# Crystals of space group P4/nmm, calculated basal-plane product of resistivity and mean free path, lattice parameter c and c-axis Drude plasma energy

For 7 crystals of space group P4/nmm, basal-plane product of resistivity and mean free path, lattice parameter c and c-axis Drude plasma energy were calculated with PBEsol, using the unnamed code.

| crystal | basal-plane product of resistivity and mean free path (×10⁻¹⁶ Ω m²) | c (Å) | c-axis Drude plasma energy (eV) |
|---|---|---|---|
| TiVC | 8.69 | 7.34 | 3.72 |
| TaRh | 6.44 | 5.96 | 3.87 |
| TaPd | 9.70 | 6.00 | 3.88 |
| TaNi | 9.06 | 5.75 | 4.15 |
| TaPt | 10.32 | 5.91 | 4.05 |
| TiVAs | 17.47 | 7.91 | 2.14 |
| TiVN | 9.37 | 7.12 | 3.74 |

C-axis Drude plasma energy ranges from 2.14 eV for TiVAs to 4.15 eV for TaNi. A lower c-axis Drude plasma energy is mostly found in crystals whose lattice parameter c is larger. An exception: TaPd has a larger lattice parameter c than TaRh (6.00 Å against 5.96 Å), while its c-axis Drude plasma energy is higher (3.88 eV against 3.87 eV).